Computed volume per atom and band gap of selected crystals with the rock-salt structure

The following volume per atom and band gap of 8 crystals with the rock-salt structure come from calculations I ran in VASP with BLYP. With BLYP, calculated band gaps usually come out smaller than the measured values.

| crystal | volume per atom (Å³) | band gap (eV) |
|---|---|---|
| KF | 20.4 | 5.88 |
| NaCl | 23.8 | 4.91 |
| MgO | 9.7 | 4.62 |
| KI | 49.5 | 3.74 |
| CaS | 24.2 | 2.54 |
| SrTe | 39.9 | 2.00 |
| HfC | 13.0 | 0.00 |
| CdO | 14.2 | 0.00 |

There is no evident tendency linking volume per atom and band gap among these entries. KI has the largest volume per atom in the table, at 49.5 Å³, and MgO the smallest, at 9.7 Å³.